Point defects in crystals that contain titanium: density of states near the Fermi level, maximum shift of a host atom and outward shift of the neighbours

What follows are calculated density of states near the Fermi level, maximum shift of a host atom and outward shift of the neighbours for 6 point defects in crystals that contain titanium. I did the calculations in the unnamed code at the PBEsol level.

```
crystal     crystal structure                                             defect  DOS within 0.4 eV of the Fermi level (states/eV per atom)  max. shift of a host atom (Å)  mean outward shift of neighbours (Å)
Ti3PtSi4                   Pm         Ti vacancy (site 1 of 3), cell of 31 atoms                                                        0.6                           0.21                                 −0.14
TiSi2                    Cmcm                       Ti vacancy, cell of 29 atoms                                                        0.3                           0.17                                 −0.09
Ti3NbSi3Ge                 Pm         Si vacancy (site 2 of 3), cell of 31 atoms                                                        0.7                           0.11                                 −0.03
TiNbAl12W2               Pmmm  Ti-on-Al antisite (site 4 of 6), cell of 32 atoms                                                        0.4                           0.08                                 −0.01
Hf3TiN4                  C2/m          N vacancy (site 4 of 5), cell of 47 atoms                                                        0.4                           0.07                                  0.03
Hf2Ti2C3N                R-3m                       Hf vacancy, cell of 31 atoms                                                        0.3                           0.07                                  0.06
```

Where the maximum shift of a host atom is larger, the outward shift of the neighbours is mostly smaller. I get the largest outward shift of the neighbours for the Hf vacancy in Hf2Ti2C3N (0.06 Å) and the smallest outward shift of the neighbours for the Ti vacancy in Ti3PtSi4 (−0.14 Å). The 3 crystals that contain silicon have a mean outward shift of the neighbours of −0.09 Å. For the others it is 0.03 Å.